Notes on crystals of space group R3 that contain selenium: density and volume per atom

Below you find the density and volume per atom for 7 crystals of space group R3 that contain selenium. The numbers are calculated values. We used PET-MAD-S 1.6 in UPET. The mean atomic mass is not a calculated result. It follows from the formula.

| crystal | density (g/cm³) | volume per atom (Å³) | mean atomic mass (u) |
|---|---|---|---|
| K6NbSbSe8 | 3.4 | 32.7 | 68 |
| K6NbAsSe8 | 3.3 | 32.1 | 65 |
| K6NbPSe8 | 3.2 | 31.9 | 62 |
| AlGaIn2Se6 | 5.7 | 23.3 | 80 |
| AlGa2InSe6 | 5.6 | 22.3 | 76 |
| Li2HfWSe6 | 6.5 | 21.9 | 85 |
| Zn3SeS2 | 4.6 | 20.6 | 57 |

Of all crystals here, Li2HfWSe6 has the highest density: 6.5 g/cm³. K6NbPSe8 has the lowest density: 3.2 g/cm³. In most cases a higher density goes with a higher mean atomic mass. Take Zn3SeS2 and K6NbAsSe8. The density of Zn3SeS2 is higher, 4.6 g/cm³ against 3.3 g/cm³. But its mean atomic mass is lower, 57 u against 65 u. The atoms of K6NbAsSe8 are heavier, but K6NbAsSe8 is the less dense of the two. They take up more room: 32.1 Å³ per atom, against 20.6 Å³ for Zn3SeS2. Density is mean atomic mass over volume per atom, so the extra room outweighs the extra mass.